## Point defects in crystals that contain titanium and their calculated gap between filled and empty levels and maximum atomic spin moment

The following table gives gap between filled and empty levels and maximum atomic spin moment for 11 point defects in crystals that contain titanium. The values were obtained from PBE calculations performed with CP2K 2026.2. Prior to these calculations, all structures were relaxed using PBEsol.

| crystal | crystal structure | defect | gap between filled and empty levels (eV) | max. spin moment of an atom (μB) |
|---|---|---|---|---|
| Hf3TiO8 | P-43m | Cu-doped, cell of 48 atoms | 0.303 | 0.931 |
| TiSi2O6 | C222 | 16.7% N | 0.229 | 0.904 |
| BaTiO3 | Amm2 | V-doped, cell of 30 atoms | 0.026 | 0.888 |
| MgTiO3 | R-3 | 16.7% N | 0.780 | 0.872 |
| KLaTi2O6 | Pmm2 | N-doped, cell of 40 atoms | 0.413 | 0.782 |
| BaSrTi2O6 | Cm | 16.7% P | 0.000 | 0.765 |
| ZrHfTi2O8 | Pm | H interstitial, cell of 25 atoms | 0.056 | 0.371 |
| HfTiPb2O6 | R3m | 25% Ag | 0.190 | 0.342 |
| Ti2Pt2SiGe | P-4m2 | Pt-on-Ge antisite, −0.75% biaxial strain in the (001) plane, cell of 48 atoms | 0.000 | 0.265 |
| Ba2TiPbO6 | Fm-3m | Ba vacancy, cell of 29 atoms | 0.000 | 0.159 |
| Mg2TiSiO6 | R3 | Ga-doped, cell of 40 atoms | 0.000 | 0.097 |

Gap between filled and empty levels and maximum atomic spin moment broadly go together in this set, with a larger gap between filled and empty levels usually matched by a larger maximum atomic spin moment. The tendency does not hold for MgTiO3 with 16.7% N compared with Cu-doped Hf3TiO8. Although the gap between filled and empty levels of MgTiO3 with 16.7% N is larger, 0.780 eV as opposed to 0.303 eV, its maximum atomic spin moment of 0.872 μB is smaller than the 0.931 μB of Cu-doped Hf3TiO8. Of all entries, the maximum atomic spin moment is largest for Cu-doped Hf3TiO8, at 0.931 μB, and smallest for Ga-doped Mg2TiSiO6, at 0.097 μB.